Here I report calculated density of states near the Fermi level and defect formation energy for 6 point defects in crystals that contain oxygen. All values come from PBE calculations carried out in Quantum ESPRESSO.

\begin{tabular}{lrrrr}
\hline
crystal & crystal structure & defect & DOS within 0.4 eV of the Fermi level (states/eV per atom) & defect formation energy (eV) \\
\hline
CdFeO2 & R-3m & Cd vacancy, cell of 27 atoms & 0.464 & -1.3 \\
TiRuO4 & P-42\_1m & O interstitial, cell of 25 atoms & 0.491 & 2.2 \\
IrO2 & P4\_2/mnm & O vacancy, cell of 23 atoms & 0.501 & 2.1 \\
Ti2O3 & R-3c & O vacancy, cell of 39 atoms & 0.539 & 5.8 \\
TiIr2RuO8 & Cmm2 & Ir vacancy (site 2 of 2), cell of 23 atoms & 0.579 & 2.5 \\
Zr10Al6O & P-31m & Zr vacancy (site 2 of 3), cell of 33 atoms & 0.939 & 2.5 \\
\hline
\end{tabular}

Crystals with a higher defect formation energy tend to have a higher density of states near the Fermi level as well. An exception: the O vacancy in Ti2O3 has a higher defect formation energy than the Zr vacancy in Zr10Al6O (5.8 eV against 2.5 eV), yet its density of states near the Fermi level of 0.539 states/eV per atom is lower than the 0.939 states/eV per atom of the Zr vacancy in Zr10Al6O.

Of all entries, the O vacancy in Ti2O3 has the highest defect formation energy (5.8 eV) and the Cd vacancy in CdFeO2 the lowest (−1.3 eV). The 3 crystals that contain titanium have a mean defect formation energy of 3.5 eV, against 1.1 eV for the rest.